### Calculated band gaps of crystals of space group R3c

For 11 crystals of space group R3c, the band gaps were obtained from LDA calculations carried out with FLEUR, and the results are collected in the following table. The crystal structures used in these calculations had previously been relaxed with PBEsol. Mean atomic masses are fixed by the chemical formula and therefore require no calculation. Band gaps calculated with LDA are usually smaller than measured ones.

```json
[
  {"crystal": "LiNbO3", "band gap (eV)": 3.45, "mean atomic mass (u)": 29.6},
  {"crystal": "TiZnO3", "band gap (eV)": 2.84, "mean atomic mass (u)": 32.2},
  {"crystal": "TiGaO3", "band gap (eV)": 0.00, "mean atomic mass (u)": 33.1},
  {"crystal": "MgSnO3", "band gap (eV)": 2.37, "mean atomic mass (u)": 38.2},
  {"crystal": "Na3SbS3", "band gap (eV)": 2.35, "mean atomic mass (u)": 41.0},
  {"crystal": "CdTiO3", "band gap (eV)": 2.48, "mean atomic mass (u)": 41.7},
  {"crystal": "ZnSnO3", "band gap (eV)": 1.22, "mean atomic mass (u)": 46.4},
  {"crystal": "LiTaO3", "band gap (eV)": 3.68, "mean atomic mass (u)": 47.2},
  {"crystal": "ZrCdO3", "band gap (eV)": 2.52, "mean atomic mass (u)": 50.3},
  {"crystal": "CdSnO3", "band gap (eV)": 0.69, "mean atomic mass (u)": 55.8},
  {"crystal": "HfCdO3", "band gap (eV)": 2.38, "mean atomic mass (u)": 67.8}
]
```

The band gap is largest for LiTaO3, with 3.68 eV, and smallest for TiGaO3, with 0.00 eV. In these data the mean atomic mass shows no consistent dependence on the band gap. For MgSnO3 the band gap is 2.37 eV and for HfCdO3 it is 2.38 eV, nearly the same value, but the mean atomic mass is 38.2 u for the former and 67.8 u for the latter.